Computed maximum zone-centre phonon frequency without LO shift, band gap and volume per atom for crystals of three elements

This brief covers 9 crystals of three elements. Their maximum zone-centre phonon frequency without LO shift, band gap and volume per atom, as listed in the table, were calculated with BLYP+D3 in SIESTA 5.4.2.

```
crystal   structure  max. phonon at Γ, no LO shift (cm⁻¹)  band gap (eV)  volume per atom (Å³)
Sr2I3Br        P3m1                                154.27            4.0                 43.54
MgCdCl4        C2/m                                300.29            3.9                 23.72
Ca2I3Br        P3m1                                226.10            3.7                 38.91
ZnCdCl4        C2/m                                261.15            3.6                 23.08
CdHgCl4        C2/m                                242.40            2.5                 25.00
ZnCd2Te3         Cm                                170.89            0.6                 33.77
Zn5TeC2       P-62m                                782.62            0.2                 16.89
GaInSb2        P3m1                                195.77            0.0                 33.94
Al2InBi3       P3m1                                281.97            0.0                 36.00
```

In terms of maximum zone-centre phonon frequency without LO shift, Zn5TeC2 (782.62 cm⁻¹) and Sr2I3Br (154.27 cm⁻¹) mark the two ends of the range. The table shows volume per atom and maximum zone-centre phonon frequency without LO shift moving in opposite directions: where the volume per atom is larger, the maximum zone-centre phonon frequency without LO shift is mostly lower.

The tendency does not hold for Ca2I3Br and ZnCd2Te3. Although Ca2I3Br has a larger volume per atom (38.91 Å³, against 33.77 Å³ for ZnCd2Te3), its maximum zone-centre phonon frequency without LO shift of 226.10 cm⁻¹ is higher than the 170.89 cm⁻¹ of ZnCd2Te3. Of the crystals listed, 3 contain zinc. Their mean maximum zone-centre phonon frequency without LO shift is 404.89 cm⁻¹, while that of the others is 233.47 cm⁻¹.